Listed: gap between filled and empty levels and maximum atomic spin moment of 11 point defects in crystals that contain nitrogen. All values were calculated with r2SCAN in VASP. Geometries: relaxed earlier with PBE.

```
crystal     crystal structure                                       defect  gap between filled and empty levels (eV)  max. spin moment of an atom (μB)
Sc3GaN4                  R-3m                   Hg-doped, cell of 32 atoms                                      0.00                              0.10
AlGaB4N6                 P3m1    N vacancy (site 3 of 6), cell of 47 atoms                                      0.58                              0.13
ScAl2N3                 P-3m1             H interstitial, cell of 37 atoms                                      0.07                              0.17
LiH2N                     I-4  Li vacancy (14-fold site), cell of 31 atoms                                      0.00                              0.21
Ge3N4                  P6_3/m                   Ga-doped, cell of 28 atoms                                      0.00                              0.23
Zr3Hf3N4O6                 Cm                                      12.5% C                                      0.59                              0.32
GaAlN2                 Pmc2_1                 Ga vacancy, cell of 31 atoms                                      0.49                              0.48
AlB2N3                 Cmc2_1             N interstitial, cell of 49 atoms                                      1.48                              0.50
ScAl3N4                  Pmm2                 Sc vacancy, cell of 31 atoms                                      0.61                              0.50
GaIn2N3                  P3m1   Ga vacancy (site 1 of 2), cell of 35 atoms                                      0.05                              0.51
CaLi3MnN3                 R-3                   Sb-doped, cell of 32 atoms                                      0.00                              2.88
```

The gap between filled and empty levels does not follow the maximum atomic spin moment in any clear way here. Maximum atomic spin moment: maximum for Sb-doped CaLi3MnN3 (2.88 μB), minimum for Hg-doped Sc3GaN4 (0.10 μB).